### Calculated minimum direct gaps for crystals that contain aluminium

I calculated the minimum direct gaps of 9 crystals that contain aluminium with SCAN, using GPAW, and the table lists the results. The structures used here had been relaxed beforehand with LDA, not with the method of the calculations themselves. I did not calculate the mean atomic mass: it follows from the formula alone.

```
crystal	structure	mean atomic mass (u)	minimum direct gap (eV)
YScAlN3	P3m1	33.8	1.9
Al3AsP2	P3m1	36.3	2.9
ScAlInN3	P3m1	38.1	2.8
ScAlGa2S6	R3	40.4	2.1
AlGa2P3	Cc	43.2	2.3
LaAl2BiO6	P4/mmm	49.8	3.6
LuAl2BiO6	P4/mmm	53.4	3.1
AlGa4In3P8	R3m	56.1	1.5
AlIn7As2P6	Pm	72.9	1.1
```

Sorting the crystals by minimum direct gap brings no clear order into their mean atomic mass.

Whether all of these crystals can actually be made is not something such calculations reveal, and some exist only on paper.